# Crystals of three elements: effective electron mass and band gap

Calculations with LDA in CP2K supply the effective electron mass and band gap of 9 crystals of three elements, which the following table sets side by side. We take the structures as relaxed with PBEsol and do not relax them again. One column, the mean atomic mass, stands apart: the formula determines it, not the calculations.

\begin{tabular}{lrrrr}
\hline
crystal & structure & electron mass (mₑ) & mean atomic mass (u) & band gap (eV) \\
\hline
GaAlAs2 & Pmc2\_1 & 0.1 & 62 & 0.9 \\
MgZnSe2 & R3m & 0.1 & 62 & 1.4 \\
GeSn3O8 & C2/m & 0.2 & 46 & 0.7 \\
Mg3CdO4 & P-43m & 0.3 & 31 & 1.9 \\
ZnSiN2 & P3m1 & 0.3 & 30 & 1.0 \\
MgSiN2 & Pna2\_1 & 0.4 & 20 & 4.1 \\
ZnSiN2 & Pna2\_1 & 0.4 & 30 & 3.6 \\
SnSiO4 & C2/m & 0.5 & 35 & 2.5 \\
ScBiO3 & R3c & 0.7 & 60 & 3.0 \\
\hline
\end{tabular}

Crystals with a larger band gap mostly have a larger effective electron mass as well. With a band gap of 4.1 eV, MgSiN2 outranks ScBiO3 at 3.0 eV. Its effective electron mass, however, comes out smaller: 0.4 mₑ for MgSiN2 against 0.7 mₑ for ScBiO3. The 4 crystals that contain silicon have a mean band gap of 2.8 eV, while the others average 1.6 eV.